Calculated mean nearest-neighbour distance and surface energy for films with (110) faces

Each row is one of 9 films with (110) faces, with its calculated mean nearest-neighbour distance and surface energy. The method was PET-OMat-S, and the program was UPET.

```
crystal	crystal structure	film	mean nearest-neighbour distance (Å)	surface energy (J/m²)
SmCd(110)	CsCl type	5.4 Å	3.1652	0.8
SrHf5(110)	P2/m	11.1 Å	2.9591	1.1
LuAu(110)	CsCl type	9.8 Å	2.9166	0.9
Mo(110)	bcc	13.4 Å	2.6798	2.8
TiRu(110)	CsCl type	10.8 Å	2.6189	2.5
GdScSi2(110)	Amm2	8.4 Å	2.6168	1.0
TiCo(110)	CsCl type	4.1 Å	2.3827	1.7
NiPtSi(110)	half-Heusler	5.8 Å	2.3666	1.5
Si4C(110)	C2/m	4.8 Å	2.0413	0.9
```

No crystal in the table exceeds SmCd(110) in mean nearest-neighbour distance, at 3.1652 Å. None falls below Si4C(110), at 2.0413 Å. Here the surface energy of a crystal does not help to predict its mean nearest-neighbour distance.